**Density and band gap of crystals that contain hydrogen from calculation**

The density and band gap shown in the table for 11 crystals that contain hydrogen are not measured but computed, using optB88-vdW as implemented in SIESTA. The column for mean atomic mass stands apart from the rest, because it is determined by the formula rather than obtained from the calculations.

| crystal | structure | density (g/cm³) | mean atomic mass (u) | band gap (eV) |
|---|---|---|---|---|
| CuBiH4 | Cmmm | 6.641 | 46.1 | 0.000 |
| ZrH2 | I4/mmm | 5.593 | 31.1 | 0.000 |
| AgH2N | P4_2/ncm | 5.488 | 31.0 | 0.000 |
| BaCdFeH6 | F-43m | 5.215 | 34.6 | 1.506 |
| BaSrFeH6 | F-43m | 4.267 | 31.9 | 1.168 |
| BaH2 | Pnma | 4.179 | 46.4 | 2.992 |
| BaMgFeH6 | F-43m | 3.810 | 24.8 | 1.463 |
| Ca2H2BrCl | P4mm | 3.051 | 32.9 | 4.096 |
| Mg2H2O3 | P-3m1 | 2.678 | 14.1 | 3.827 |
| NaH2N | P4_2/ncm | 1.713 | 9.8 | 2.442 |
| H5C7 | P2_1 | 1.351 | 7.4 | 2.527 |

The two ends of the table in density are CuBiH4, with 6.641 g/cm³, and H5C7, with 1.351 g/cm³, the former having the highest density and the latter the lowest density. The table suggests that the density runs against the band gap, so that a larger band gap generally goes along with a lower density. A counterexample is provided by Ca2H2BrCl, whose band gap of 4.096 eV is larger than the 2.527 eV of H5C7, while its density (3.051 g/cm³) is nevertheless higher than the 1.351 g/cm³ of H5C7.